# The lattice parameter a and birefringence of some crystals of space group P4/nmm

For 10 crystals of space group P4/nmm, we worked out the lattice parameter a and birefringence. The method was PBE+D3(BJ), and the program was VASP. The table shows the values. The mean atomic mass is fixed by the formula. The calculations do not change it.

```
crystal   a (Å)  mean atomic mass (u)  birefringence, extraordinary less ordinary index
BiBrO    3.9366                101.63                                            −0.382
BiClO    3.9073                 86.81                                            −0.276
LuIO     3.8253                105.96                                            −0.214
YIO      3.9145                 77.27                                            −0.190
LaIO     4.1388                 93.94                                            −0.124
LiHO     3.5059                  7.98                                            −0.040
SrHCl    4.0785                 41.36                                            −0.002
CsNaS    4.7483                 62.65                                             0.001
SrHBr    4.2004                 56.18                                             0.010
SrHI     4.3026                 71.84                                             0.018
```

The mean atomic mass and the birefringence tend to move in opposite directions. A crystal with a higher mean atomic mass usually has a lower birefringence. The trend does not hold for SrHI and LiHO. SrHI has a mean atomic mass of 71.84 u and LiHO one of 7.98 u. Still, the birefringence of SrHI is higher: 0.018 against -0.040.

In the table, the birefringence ranges from -0.382 for BiBrO to 0.018 for SrHI. So SrHI has the highest birefringence and BiBrO the lowest birefringence. 6 crystals in the table contain oxygen. Their mean birefringence is -0.204. The other crystals have a mean birefringence of 0.007. In the series SrHCl -0.002, SrHBr 0.010, SrHI 0.018, one element moves down its group. The birefringence goes up every time.